Using PBE+D3 as implemented in GPAW 26.7.0, we computed the maximum atomic spin moment and maximum gap near the Fermi level of 6 point defects in crystals that contain sulfur. The table below summarizes these values. The crystal structures used here had been relaxed beforehand with a different method, PBE.

```
crystal    crystal structure                                                               defect  max. spin moment of an atom (μB)  max. gap near the Fermi level (eV)
CsLiSO4                 P6_3                                           Ba-doped, cell of 28 atoms                              0.07                               3.736
SiS2                       –                                    Ga-doped, sheet, cell of 24 atoms                              0.13                               3.308
Al2S3                     Cc                                            I-doped, cell of 30 atoms                              0.18                               1.892
CdZnS2                 P-4m2  Bi-doped, −1.5% biaxial strain in the (001) plane, cell of 32 atoms                              0.17                               1.392
K6BiSbS8                  Cm                                                             16.7% Sr                              0.13                               1.132
MgCd2Te2S              I-4m2                                  Te-on-Cd antisite, cell of 30 atoms                              0.48                               0.225
```

As a rule, though not without exceptions, a larger maximum atomic spin moment goes along with a smaller maximum gap near the Fermi level in this set. An exception is I-doped Al2S3: its maximum atomic spin moment is larger than that of K6BiSbS8 with 16.7% Sr (0.18 μB against 0.13 μB), yet its maximum gap near the Fermi level is larger (1.892 eV against 1.132 eV).